10 point defects in crystals that contain magnesium are listed below with their distance to the site's neighbours, substitution energy and change in volume per atom. All values were calculated with SevenNet-l3i5+D3(BJ) in SevenNet.

| crystal | crystal structure | defect | mean distance to neighbours (Å) | substitution energy (eV) | change in volume (%) |
|---|---|---|---|---|---|
| MgZnO2 | Cm | Cu-doped, cell of 36 atoms | 2.02 | 2.7 | -0.1 |
| Mg6SeS5 | P3m1 | As-doped, cell of 48 atoms | 2.45 | 2.2 | 0.0 |
| KMgAs | Pmmn | Bi-doped, −3% biaxial strain in the (100) plane, cell of 24 atoms | 2.91 | 2.0 | 1.8 |
| MgZnGe2O6 | R3 | F-doped, cell of 40 atoms | 2.12 | 0.3 | 1.6 |
| Mg3Nb6O11 | P-3m1 | Ta-doped, cell of 40 atoms | 2.11 | -0.2 | 0.0 |
| Mg3ZnTe4 | P-43m | I-doped, cell of 32 atoms | 2.98 | -0.3 | 0.4 |
| KMgP | Cmme | Ba-doped, −4.5% biaxial strain in the (110) plane, cell of 24 atoms | 3.50 | -0.7 | 0.6 |
| MgScGaSnN4 | Pm | S-doped, cell of 32 atoms | 2.42 | -1.0 | 3.4 |
| Ba2MgP2 | Ibam | S-doped, cell of 30 atoms | 2.62 | -1.7 | -0.2 |
| La2MgGeO6 | R-3 | Al-doped, cell of 40 atoms | 1.92 | -2.0 | 0.0 |

Across these crystals, the distance to the site's neighbours does not follow the substitution energy in any clear way. Of all entries, Cu-doped MgZnO2 shows the highest substitution energy (2.7 eV) and Al-doped La2MgGeO6 the lowest substitution energy (-2.0 eV).

Defect energies are for neutral defects and for atoms exchanged with the pure elements.